The following densities of states near the Fermi level of 12 crystals that contain phosphorus were calculated with GPAW at the PBEsol level. The crystal structures were relaxed beforehand with PBE. Values of mean atomic mass come from the chemical formula rather than from the calculations.

```
crystal              mean atomic mass (u)  DOS within 0.2 eV of the Fermi level (states/eV per atom)
Ti2P (P-62m)                        42.24                                                       0.87
Ga2PN (R3m)                         46.11                                                       0.08
Ga2PN (P3m1)                        46.11                                                       0.08
Ni2P (P-62m)                        49.45                                                       0.64
Ga3AsPN (P3m1)                      54.85                                                       0.09
Cd3Cu3P4 (P-42m)                    65.18                                                       0.46
Ti2Pb2P3Cl3 (P-6m2)                 70.94                                                       0.40
CsZr2P2 (I4/mmm)                    75.46                                                       0.52
HfMoP2 (Imm2)                       84.10                                                       0.20
Zn2HgSbP (P4mm)                     96.82                                                       0.36
ZrHfPdP (P2_1/m)                   101.78                                                       0.68
ZrHfPtP (P2_1/m)                   123.94                                                       0.48
```

Averaged over the 3 crystals that contain gallium, the density of states near the Fermi level is 0.08 states/eV per atom, compared with 0.51 states/eV per atom for the rest. The table gives no sign of a systematic relation between mean atomic mass and density of states near the Fermi level.